Calculated transverse speed of sound, maximum zone-centre phonon frequency without LO shift and longitudinal speed of sound are given here for 11 crystals that contain silicon. The method is SevenNet-0, and the program is SevenNet.

| crystal | structure | transverse speed of sound (km/s) | max. phonon at Γ, no LO shift (cm⁻¹) | longitudinal speed of sound (km/s) |
|---|---|---|---|---|
| LuScSi2O7 | C2 | 3.7 | 1070.28 | 7.02 |
| LuYSi2O7 | C2 | 3.5 | 1050.83 | 6.66 |
| SiGeSnO6 | Cc | 3.3 | 1042.12 | 5.71 |
| SiC | Imm2 | 5.3 | 940.19 | 9.15 |
| HfSiGeSnO8 | I-4m2 | 3.6 | 933.94 | 6.95 |
| TiSiC2 | Cm | 4.1 | 769.34 | 8.78 |
| TaSiC2 | P-4m2 | 2.5 | 681.63 | 5.30 |
| Co2PtSi6 | P-3m1 | 1.8 | 410.88 | 5.47 |
| Zr2HfTiSi8 | Cm | 3.1 | 395.56 | 6.12 |
| Zr3PtSi4 | Pm | 2.3 | 373.86 | 4.96 |
| Ta3Co3SiGe2 | P-6 | 1.9 | 335.57 | 4.51 |

The transverse speed of sound ranges from 1.8 km/s for Co2PtSi6 to 5.3 km/s for SiC. In most pairs of crystals, the one with the higher transverse speed of sound also has the higher longitudinal speed of sound. The tendency fails for Zr3PtSi4 and Co2PtSi6. The transverse speed of sound is 2.3 km/s for Zr3PtSi4 and 1.8 km/s for Co2PtSi6. The longitudinal speed of sound is 4.96 km/s for Zr3PtSi4 and 5.47 km/s for Co2PtSi6, so that of Zr3PtSi4 is lower. The mean transverse speed of sound is 4.0 km/s for crystals that contain carbon. There are 3 of them. The remaining crystals average 2.9 km/s.

Whether these crystals can all be made is not shown by such calculations. Some are purely hypothetical.